Crystals that contain bismuth: computed effective electron masses

The table below lists the effective electron masses of 11 crystals that contain bismuth, calculated with r2SCAN+D3(BJ) in VASP. Unlike the other columns, the mean atomic mass is taken from the formula rather than from the calculations.

| crystal | structure | electron mass (mₑ) | mean atomic mass (u) |
|---|---|---|---|
| BiI | C2/m | 0.202 | 167.9 |
| BiSbTe2Se | Cm | 0.182 | 133.0 |
| BiSbTe2Se | P2/m | 0.098 | 133.0 |
| Bi6Te3SeS5 | Cm | 0.204 | 125.1 |
| BiAsTeSe2 | R3m | 0.377 | 113.9 |
| BiSbSe3 | C2/m | 0.186 | 113.5 |
| Bi2S3 | C2/m | 0.267 | 102.8 |
| Cu2Bi2SeSO2 | P4mm | 0.267 | 86.0 |
| BiSbS3 | Cm | 0.295 | 85.4 |
| InBi2SbS6 | Cm | 0.294 | 84.7 |
| CuBiCl2O | Cmcm | 0.429 | 71.9 |

In terms of effective electron mass, CuBiCl2O comes out on top with 0.429 mₑ, and BiSbTe2Se (P2/m) at the bottom with 0.098 mₑ. A larger effective electron mass mostly goes together with a lower mean atomic mass in this table. A counterexample is given by BiAsTeSe2 and Cu2Bi2SeSO2. Although BiAsTeSe2 has the larger effective electron mass (0.377 mₑ against 0.267 mₑ), a higher mean atomic mass is obtained for it (113.9 u against 86.0 u). Although the effective electron mass is nearly equal for BiI (0.202 mₑ) and Bi6Te3SeS5 (0.204 mₑ), their mean atomic mass differs clearly: 167.9 u against 125.1 u.